The table below lists the Grüneisen parameter, formation energy, longitudinal speed of sound and entropy at 298 K of 10 crystals of space group P-3m1, all calculated with PET-OMAD-S in UPET.

| crystal | Grüneisen parameter at 300 K | formation energy (eV/atom) | longitudinal speed of sound (km/s) | entropy at 298 K (J/(K·mol of atoms)) |
|---|---|---|---|---|
| Pb3Te2S | 2.69 | -0.416 | 2.94 | 53.4 |
| SrIn2H2 | 0.84 | -0.311 | 3.52 | 30.9 |
| Y3Cu2Au | 1.64 | -0.438 | 3.96 | 45.3 |
| Y3Ag2Ir | 1.77 | -0.517 | 3.98 | 43.7 |
| Y3AgIr2 | 1.80 | -0.654 | 3.99 | 42.6 |
| Sc3Au2Pt | 2.41 | -0.950 | 4.01 | 44.7 |
| Sc3Au2Rh | 1.89 | -0.855 | 4.23 | 40.7 |
| Sc3Ag2Ir | 1.90 | -0.557 | 4.51 | 38.1 |
| ZrTi2Os3 | 1.75 | -0.572 | 5.14 | 30.6 |
| TiTaN2 | 1.74 | -1.429 | 6.92 | 18.7 |

The table showed a tendency for the formation energy to be lower in crystals whose longitudinal speed of sound was higher. ZrTi2Os3 and Sc3Au2Pt were one exception. Although ZrTi2Os3 had the higher longitudinal speed of sound (5.14 km/s, against 4.01 km/s for Sc3Au2Pt), its formation energy of -0.572 eV/atom was higher than the -0.950 eV/atom of Sc3Au2Pt. Sc3Ag2Ir and Y3AgIr2 also went against the trend. Sc3Ag2Ir had the higher longitudinal speed of sound of the two (4.51 km/s against 3.99 km/s), but its formation energy was higher, at -0.557 eV/atom against -0.654 eV/atom for Y3AgIr2. Although the longitudinal speed of sound was almost equal for Y3Cu2Au and Sc3Au2Pt (3.96 km/s, 4.01 km/s), the formation energy was -0.438 eV/atom for Y3Cu2Au and -0.950 eV/atom for Sc3Au2Pt.